Table 1 lists the minimum optical phonon frequency, density of states near the Fermi level and formation energy of 8 crystals that contain arsenic, calculated at the WC level with SIESTA 5.4.2.

```
crystal    structure  min. optical phonon at Γ (cm⁻¹)  DOS within 0.2 eV of the Fermi level (states/eV per atom)  formation energy (eV/atom)
GaSb2AsP2       Imm2                           -38.61                                                      0.288                       0.229
BaHg2As2      I4/mmm                            48.56                                                      0.206                      -0.581
NaCuAs      P6_3/mmc                            46.60                                                      0.639                      -0.139
GaSb2AsP2       P3m1                           -27.80                                                      0.228                       0.111
MgGa2As2        R-3m                            70.80                                                      0.087                      -0.339
PtAs2O6        P-31m                           136.23                                                      0.341                      -0.831
NaAuAs      P6_3/mmc                            33.66                                                      0.638                      -0.210
Cu2AuAsS4      P-42m                            21.78                                                      0.450                      -0.062
```

A higher minimum optical phonon frequency mostly goes together with a lower formation energy. For NaCuAs and NaAuAs, the trend does not hold: the minimum optical phonon frequency is 46.60 cm⁻¹ for NaCuAs and 33.66 cm⁻¹ for NaAuAs, whereas the formation energy is -0.139 eV/atom and -0.210 eV/atom, respectively, so the formation energy of NaCuAs is higher. The table reports imaginary phonon frequencies with a negative sign. A structure showing one or more of them is unstable in its present form. It should be kept in mind that calculations of this kind say nothing about whether all of these crystals can be made. Several exist only on paper.